**Results for crystals of three elements: Young's modulus, elastic constant C11 and elastic constant C44**

For 13 crystals of three elements we calculated Young's modulus, elastic constant C11 and elastic constant C44 with MACE-MPA-0, using MACE, and collected the results in the table.

| crystal | structure | Young's modulus (GPa) | C11 (GPa) | C44 (GPa) |
|---|---|---|---|---|
| MgSnP | P4/nmm | 62.02 | 98.51 | 15.8 |
| HfCoSi | half-Heusler | 191.69 | 291.39 | 67.7 |
| Ta2ZnO6 | P4_2/mnm | 217.12 | 234.61 | 75.5 |
| NbCo3Ru2 | P3m1 | 195.76 | 329.78 | 56.8 |
| La2Ga8Co | P4/mmm | 110.30 | 129.38 | 44.8 |
| MoTeO6 | P4mm | 223.82 | 296.75 | 56.5 |
| ZnCuO2 | P4/mmm | 108.36 | 261.29 | 65.2 |
| HfCrC2 | P4/mmm | 372.69 | 404.90 | 136.8 |
| ZrCoGe2 | P4/nmm | 195.83 | 219.58 | 88.4 |
| Th2InH4 | I4/mcm | 141.42 | 162.09 | 54.8 |
| NiPtSi | I-4m2 | 138.87 | 238.47 | 52.2 |
| Y2PCl3 | P4/mmm | 74.22 | 120.70 | 14.0 |
| HfCr3N4 | Pm-3m | 228.83 | 410.32 | 61.3 |

The elastic constant C11 and the Young's modulus tend to rise together: a higher elastic constant C11 usually comes with a higher Young's modulus. Compare HfCoSi with Ta2ZnO6. With 291.39 GPa, HfCoSi has a higher elastic constant C11 than Ta2ZnO6 (234.61 GPa), and still its Young's modulus of 191.69 GPa is lower than that of Ta2ZnO6, which is 217.12 GPa. The same happens for ZnCuO2 and ZrCoGe2. Although ZnCuO2 has the higher elastic constant C11 of the two (261.29 GPa for ZnCuO2, 219.58 GPa for ZrCoGe2), its Young's modulus is lower, with 108.36 GPa against 195.83 GPa for ZrCoGe2. For HfCrC2 and HfCr3N4 the elastic constant C11 is almost the same, 404.90 GPa and 410.32 GPa, but the Young's moduli differ clearly, at 372.69 GPa and 228.83 GPa. The highest Young's modulus in the table belongs to HfCrC2, at 372.69 GPa. At the other end is MgSnP, with 62.02 GPa. A mean Young's modulus of 264.40 GPa holds for the 3 crystals that contain hafnium, compared with 146.77 GPa for the others.